The minimum direct gaps given here for 12 crystals that contain tin were obtained by calculation, using PW91 as implemented in GPAW. The calculations use structures that had first been relaxed with PBEsol. Please keep in mind that the mean atomic mass follows from the formula alone and did not come out of the calculations.

```
crystal     structure  minimum direct gap (eV)  mean atomic mass (u)
SnTe2O6        P2_1/c                    3.838                  52.2
Ga2SnO4          Ama2                    3.108                  46.0
Mg4SiSnO8        C2/m                    3.061                  26.6
SiGeSnO6           P2                    2.964                  35.0
ZrSnPb2O6        I4mm                    2.665                  72.0
SnPbO3           P4mm                    2.235                  74.8
SnO2         I4_1/amd                    1.991                  50.2
HfW2SnN4O4         Cm                    1.730                  65.4
ZrTiSn2O6      P4/mmm                    1.182                  47.3
BaTi2SnO6      P4/mmm                    1.066                  44.8
SnO2         P4_2/mnm                    0.996                  50.2
Sn4SeS7           R3m                    0.917                  64.9
```

Comparing the minimum direct gap with the mean atomic mass across the table, no clear pattern appears.

Calculations of this kind do not show whether all of these crystals can be made, and some of them exist only on paper.